### Crystals that contain silicon: maximum zone-centre phonon frequency without LO shift, bulk modulus and density

The values of maximum zone-centre phonon frequency without LO shift, bulk modulus and density in the table come from SevenNet-l3i5 calculations in SevenNet 0.13.0 on 7 crystals that contain silicon.

```json
[
  {"crystal": "La2MnFeSi2", "structure": "P-4m2", "max. phonon at Γ, no LO shift (cm⁻¹)": 361.25, "bulk modulus (GPa)": 60.6, "density (g/cm³)": 6.2},
  {"crystal": "Si3Ge", "structure": "P-4m2", "max. phonon at Γ, no LO shift (cm⁻¹)": 441.38, "bulk modulus (GPa)": 85.6, "density (g/cm³)": 3.1},
  {"crystal": "CoPtSi4", "structure": "R-3m", "max. phonon at Γ, no LO shift (cm⁻¹)": 380.05, "bulk modulus (GPa)": 153.0, "density (g/cm³)": 7.1},
  {"crystal": "ZrMoSi4", "structure": "P2", "max. phonon at Γ, no LO shift (cm⁻¹)": 391.31, "bulk modulus (GPa)": 156.2, "density (g/cm³)": 5.5},
  {"crystal": "Ti3NbSi8", "structure": "C222", "max. phonon at Γ, no LO shift (cm⁻¹)": 434.93, "bulk modulus (GPa)": 162.3, "density (g/cm³)": 4.4},
  {"crystal": "Co2Ni2RuSi10", "structure": "R3m", "max. phonon at Γ, no LO shift (cm⁻¹)": 439.30, "bulk modulus (GPa)": 171.7, "density (g/cm³)": 5.1},
  {"crystal": "Ni3RuSi4", "structure": "Pm", "max. phonon at Γ, no LO shift (cm⁻¹)": 403.44, "bulk modulus (GPa)": 176.0, "density (g/cm³)": 6.4}
]
```

Where the maximum zone-centre phonon frequency without LO shift is higher, the density is usually lower. An exception is CoPtSi4, whose maximum zone-centre phonon frequency without LO shift of 380.05 cm⁻¹ is higher than that of La2MnFeSi2 (361.25 cm⁻¹), while its density, 7.1 g/cm³, is higher than that of La2MnFeSi2, 6.2 g/cm³. At 441.38 cm⁻¹, the maximum zone-centre phonon frequency without LO shift of Si3Ge exceeds that of every other crystal here, and at 361.25 cm⁻¹, the maximum zone-centre phonon frequency without LO shift of La2MnFeSi2 falls below all the rest.